# Crystals of space group P4/mbm and their calculated lattice parameter c and formation energy

Calculated values of the lattice parameter c and formation energy are reported here for 10 crystals of space group P4/mbm. All calculations used PBEsol as implemented in CP2K 2026.2.

| crystal | c (Å) | formation energy (eV/atom) |
|---|---|---|
| Sc2Pd2Pb | 3.283 | -0.781 |
| FeRe2B2 | 3.434 | -0.286 |
| YB2C2 | 3.517 | -0.485 |
| Lu2Pd2Pb | 3.523 | -0.810 |
| RuRe2B2 | 3.603 | -0.146 |
| OsRe2B2 | 3.655 | -0.090 |
| WSe3 | 3.894 | 0.156 |
| SrHfO3 | 4.122 | -3.533 |
| Lu2AgGe2 | 4.157 | -0.673 |
| Y2AgGe2 | 4.263 | -0.762 |

Comparing lattice parameter c with formation energy across the table reveals no clear trend. The formation energy ranges from -3.533 eV/atom for SrHfO3 to 0.156 eV/atom for WSe3.